### Volume per atom and density across crystals that contain sulfur

This table gives volume per atom and density for 6 crystals that contain sulfur. Calculations done in the unnamed code at the r2SCAN+D3(BJ) level. Mean atomic mass is not a calculated result. It follows from the formula.

| crystal | volume per atom (Å³) | mean atomic mass (u) | density (g/cm³) |
|---|---|---|---|
| MgS (zinc blende) | 22.36 | 28 | 2.093 |
| MoS2 (P6_3/mmc) | 17.89 | 53 | 4.952 |
| PbS (CsCl type) | 23.62 | 120 | 8.410 |
| PH12C6SN3 (R3m) | 8.73 | 8 | 1.565 |
| PbS (WC type) | 26.41 | 120 | 7.522 |
| CdS (zinc blende) | 24.81 | 72 | 4.835 |

Most crystals here follow one pattern. The larger the volume per atom, the higher the mean atomic mass. A few break it. Not all pairs follow. For MgS, volume per atom is 22.36 Å³ and mean atomic mass is 28 u. For MoS2, volume per atom is 17.89 Å³ and mean atomic mass is 53 u. So the larger volume per atom comes with the lower mean atomic mass here. The volume per atom of PbS (WC type) is the largest here, 26.41 Å³. That of PH12C6SN3 is the smallest, 8.73 Å³.